## Crystals that contain gallium: mean nearest-neighbour distance and density of states near the Fermi level

Calculations with rev-vdW-DF2 in Quantum ESPRESSO provide the mean nearest-neighbour distance and density of states near the Fermi level of the 12 crystals that contain gallium gathered in the table below.

| crystal | structure | mean nearest-neighbour distance (Å) | DOS within 0.2 eV of the Fermi level (states/eV per atom) |
|---|---|---|---|
| Ga4N | P-43m | 2.03 | 0.450 |
| GaNi | CsCl type | 2.51 | 0.435 |
| GaBSbN | P3m1 | 2.19 | 0.340 |
| Ga2PN | P-3m1 | 2.30 | 0.337 |
| Ga4C | P-43m | 2.06 | 0.311 |
| GaGe2SbTe5 | P3m1 | 2.93 | 0.294 |
| Ga2InSbN2 | P3m1 | 2.14 | 0.195 |
| AlGa2SbN2 | P3m1 | 2.08 | 0.195 |
| Ga2Ge2Se5 | P-3m1 | 2.65 | 0.179 |
| AlGaB2N4 | P3m1 | 1.70 | 0.168 |
| GaCBr | P-3m1 | 2.08 | 0.139 |
| GaInSe2 | I4cm | 2.59 | 0.130 |

As far as this set of crystals is concerned, the density of states near the Fermi level gives no clear indication of the mean nearest-neighbour distance. The mean nearest-neighbour distances range from 1.70 Å for AlGaB2N4 up to 2.93 Å for GaGe2SbTe5.